Surface energy, mean nearest-neighbour distance and band gap of films that contain boron

Listed below are 7 films that contain boron together with their surface energy, mean nearest-neighbour distance and band gap. The values come from LDA calculations performed in the unnamed code.

```
crystal           crystal structure   film  surface energy (J/m²)  mean nearest-neighbour distance (Å)  band gap (eV)
WB(110)                    I4_1/amd  4.4 Å                    2.9                               2.0218            0.0
Al2InBSb4(11-20)                R3m  6.3 Å                    0.4                               2.4518            0.0
Co2MoB4(001)                   Immm  6.2 Å                    2.9                               1.9090            0.0
BN(110)                 zinc blende  7.6 Å                    3.5                               1.4987            2.3
BP(11-20)                  wurtzite  7.9 Å                    2.0                               1.8893            1.0
YB6(111)                      Pm-3m  7.0 Å                    1.7                               1.7751            0.0
Fe3CoB2(110)                   Fmm2  3.5 Å                    3.4                               1.9558            0.0
```

In general, the mean nearest-neighbour distance falls as the band gap rises, though not in every case. BP(11-20) and YB6(111) run counter to this tendency. BP(11-20) has the larger band gap of the two, 1.0 eV against 0.0 eV, but a larger mean nearest-neighbour distance, 1.8893 Å against 1.7751 Å. The mean nearest-neighbour distances range from 1.4987 Å for BN(110) to 2.4518 Å for Al2InBSb4(11-20).